## Results for crystals that contain zirconium: density and mean nearest-neighbour distance

The table below lists the density and mean nearest-neighbour distance of 9 crystals that contain zirconium, calculated with PBE in SIESTA 5.4.2. The column for mean atomic mass came from the formula alone, not from the calculations.

```
crystal           density (g/cm³)  mean atomic mass (u)  mean nearest-neighbour distance (Å)
Zr2Ta2ReW (C2/m)           13.136                 152.4                                 2.85
ZrHf2C3 (P2_1/m)           10.487                  80.7                                 2.33
ZrHfC2 (R-3m)               9.494                  73.4                                 2.34
ZrTiPb2O6 (R3m)             7.832                  64.9                                 2.09
ZrVMn (Imma)                7.057                  65.7                                 2.66
Zr2CN (P-3m1)               6.818                  52.1                                 2.33
ZrHf2GeO8 (P2)              6.570                  54.1                                 2.01
ZrVTeS7 (P1)                4.035                  49.4                                 2.35
ZrVCl6 (Fm-3m)              2.494                  44.4                                 2.45
```

Crystals with a higher mean atomic mass mostly had a higher density as well, though not in every case. An exception to this was found in ZrVMn compared with ZrTiPb2O6: 65.7 u against 64.9 u for the mean atomic mass, which is higher for ZrVMn, but 7.057 g/cm³ against 7.832 g/cm³ for the density, which is lower for ZrVMn.

Although the atoms of ZrVMn were heavier, it was the less dense of the two, because they took up more room: 15.46 Å³ per atom against 13.77 Å³ for ZrTiPb2O6. For the 3 crystals that contain vanadium, the mean density came to 4.529 g/cm³, compared with 9.056 g/cm³ for the others. At the top of the range for density was Zr2Ta2ReW with 13.136 g/cm³. At the bottom was ZrVCl6 with 2.494 g/cm³.

PBE usually gives volumes slightly larger than measured, and so densities slightly too low.